Sheets that contain sulfur: computed layer spacing, mean nearest-neighbour distance and energy above the bulk

Below you will find layer spacing, mean nearest-neighbour distance and energy above the bulk of 7 sheets that contain sulfur. The numbers come from PET-MAD-S 1.6+D3(BJ) calculations run in UPET.

```
crystal,form,layer spacing (Å),mean nearest-neighbour distance (Å),energy above the bulk (J/m²)
In4Te2SeS,2 layers,8.507,2.700,0.29
Sn4Te3SeS4,2 layers,6.392,2.698,0.33
Sn3Se4S2,2 layers,6.105,2.639,0.32
ZrSnS4,4 layers,5.891,2.565,0.34
GaTlS2,2 layers,7.896,2.472,0.35
Mo2Se3S,2 layers,6.508,2.465,0.45
ZnPS3,2 layers,6.453,2.131,0.33
```

In4Te2SeS comes out on top for layer spacing with 8.507 Å, while ZrSnS4 sits at the bottom with 5.891 Å. We could not find any clear link between layer spacing and mean nearest-neighbour distance in these results.